Calculated mean nearest-neighbour distance, energy above the bulk, layer spacing and maximum atomic spin moment for sheets that contain selenium

The following table gives the mean nearest-neighbour distance, energy above the bulk, layer spacing and maximum atomic spin moment for 8 sheets that contain selenium. The values are results of rVV10 calculations run in the unnamed code.

```
crystal     mean nearest-neighbour distance (Å)  energy above the bulk (J/m²)  layer spacing (Å)  max. spin moment of an atom (μB)
ZrHfV2Se8                                 2.591                           0.4               6.16                               1.2
PtMoSeS3                                  2.426                           0.4               6.33                               0.0
VCrP2Se8                                  2.310                           0.4               6.45                               2.7
Nb3ReSe8                                  2.597                           0.5               6.48                               0.4
Cr2SiGeSe6                                2.411                           0.4               6.52                               2.8
Fe2P2Se3S3                                2.207                           0.4               6.55                               3.2
Mn2SbPSe6                                 2.462                           0.4               6.57                               3.8
MnPSe3                                    2.340                           0.3               6.76                               4.2
```

The maximum atomic spin moment ranges from 0.0 μB for PtMoSeS3 to 4.2 μB for MnPSe3. In general, the layer spacing is larger where the maximum atomic spin moment is larger. A counterexample is provided by ZrHfV2Se8 and PtMoSeS3. The former has the larger maximum atomic spin moment, 1.2 μB as opposed to 0.0 μB, but the smaller layer spacing, 6.16 Å as opposed to 6.33 Å. Averaged over the 4 crystals that contain phosphorus, the maximum atomic spin moment is 3.5 μB. The average for the other crystals is 1.1 μB.